Calculated values of the lattice parameter a and minimum optical phonon frequency are reported here for 10 crystals of space group P4/mmm that contain oxygen. All calculations used SevenNet-0+D3(BJ) as implemented in SevenNet 0.13.0.

\begin{tabular}{lrr}
\hline
crystal & a (Å) & min. optical phonon at Γ (cm⁻¹) \\
\hline
TiAl2PbO6 & 3.707 & -361.11 \\
ZrAl2PbO6 & 3.716 & -220.52 \\
CaSc2ZrO6 & 3.920 & -292.66 \\
Sc2ZrPbO6 & 3.928 & -277.18 \\
KLaSn2O6 & 4.065 & 34.16 \\
ScNbPb2O6 & 4.082 & -192.87 \\
LiZr2BiO6 & 4.107 & -247.63 \\
NaZr2BiO6 & 4.119 & -174.04 \\
Ba3HfSn2O9 & 4.173 & 71.67 \\
Ba3Zr2HfO9 & 4.214 & 64.97 \\
\hline
\end{tabular}

A larger lattice parameter a is, for the most part, accompanied by a higher minimum optical phonon frequency. Sc2ZrPbO6 and ZrAl2PbO6 run against this tendency. The lattice parameter a of Sc2ZrPbO6 is larger (3.928 Å against 3.716 Å), yet its minimum optical phonon frequency is lower (-277.18 cm⁻¹ against -220.52 cm⁻¹).

A further exception concerns LiZr2BiO6 and KLaSn2O6. LiZr2BiO6 has the larger lattice parameter a (4.107 Å against 4.065 Å), yet its minimum optical phonon frequency (-247.63 cm⁻¹) is lower than that of KLaSn2O6 (34.16 cm⁻¹). Of the crystals listed, 4 contain lead. Their mean lattice parameter a is 3.858 Å, while that of the others is 4.100 Å. In terms of lattice parameter a, Ba3Zr2HfO9 (4.214 Å) and TiAl2PbO6 (3.707 Å) mark the two ends of the range. KLaSn2O6 (lattice parameter a 4.065 Å, minimum optical phonon frequency 34.16 cm⁻¹) and ScNbPb2O6 (lattice parameter a 4.082 Å, minimum optical phonon frequency -192.87 cm⁻¹) are nearly matched in the first property and distinct in the second. A negative number among the phonon frequencies below stands for an imaginary frequency, which marks the structure as unstable in its present form.